The table lists density of states near the Fermi level and work function for 8 films that contain copper. All values were calculated at the r2SCAN+SOC level with the unnamed code. The crystal structures were relaxed beforehand with PBEsol.

```json
[
  {"crystal": "Ti2CuAg(110)", "crystal structure": "P4mm", "film": "4.5 Å", "DOS within 0.2 eV of the Fermi level (states/eV per atom)": 1.1, "work function (eV)": 4.23},
  {"crystal": "ZrTaCu(100)", "crystal structure": "I4mm", "film": "7.2 Å", "DOS within 0.2 eV of the Fermi level (states/eV per atom)": 1.0, "work function (eV)": 3.81},
  {"crystal": "ZrHfCu(100)", "crystal structure": "I4mm", "film": "9.5 Å", "DOS within 0.2 eV of the Fermi level (states/eV per atom)": 0.9, "work function (eV)": 3.62},
  {"crystal": "ThCu2(10-11)", "crystal structure": "–", "film": "10 Å, Cu at the surface", "DOS within 0.2 eV of the Fermi level (states/eV per atom)": 0.8, "work function (eV)": 3.20},
  {"crystal": "Al4CuW(110)", "crystal structure": "Cmme", "film": "4.5 Å", "DOS within 0.2 eV of the Fermi level (states/eV per atom)": 0.5, "work function (eV)": 4.37},
  {"crystal": "InCuO2(11-20)", "crystal structure": "P3m1", "film": "5.1 Å", "DOS within 0.2 eV of the Fermi level (states/eV per atom)": 0.5, "work function (eV)": 4.67},
  {"crystal": "TlCu2Se2(100)", "crystal structure": "I4/mmm", "film": "7.6 Å", "DOS within 0.2 eV of the Fermi level (states/eV per atom)": 0.5, "work function (eV)": 5.18},
  {"crystal": "CuAuSb(010)", "crystal structure": "Pmm2", "film": "6.3 Å", "DOS within 0.2 eV of the Fermi level (states/eV per atom)": 0.4, "work function (eV)": 4.75}
]
```

On the whole, the density of states near the Fermi level is lower in crystals whose work function is larger. An example against the trend: Ti2CuAg(110) has a work function of 4.23 eV, ThCu2(10-11) one of 3.20 eV. The density of states near the Fermi level of Ti2CuAg(110) is 1.1 states/eV per atom, which is higher than 0.8 states/eV per atom for ThCu2(10-11).